# Maximum atomic spin moment, density of states near the Fermi level and degree of spin polarisation near the Fermi level for crystals that contain cobalt

For 12 crystals that contain cobalt, the maximum atomic spin moment, density of states near the Fermi level and degree of spin polarisation near the Fermi level were calculated in VASP at the AM05 level and are listed in the table. The geometries used here were relaxed with PBE in a separate step.

```
crystal	structure	max. spin moment of an atom (μB)	DOS within 0.2 eV of the Fermi level (states/eV per atom)	degree of spin polarisation (%)
Mn2CoSnO6	R3	4.017	0.422	99
Fe5CoRh4	P4/m	3.152	0.952	75
FeCo	CsCl type	2.768	0.724	56
Fe2Co2NiPt	P4/mmm	2.760	1.001	68
Fe5Co3	Im-3m	2.690	0.445	26
Mg2CoGeO4	R3m	2.498	0.466	100
CoNiPt2	Pmmm	1.957	1.206	55
Co2Ni3Cu2	R3m	1.718	1.066	66
BaCo2As2	I4/mmm	0.484	0.792	27
Co3Mo	P6_3/mmc	0.344	0.830	8
CoAgSnSb	Pmn2_1	0.307	0.663	17
Al3CoCuRu	Amm2	0.303	0.476	8
```

No clear trend connects the density of states near the Fermi level with the maximum atomic spin moment here. Of all entries, CoNiPt2 reaches the highest density of states near the Fermi level with 1.206 states/eV per atom, while Mn2CoSnO6 stays at 0.422 states/eV per atom, the lowest value listed.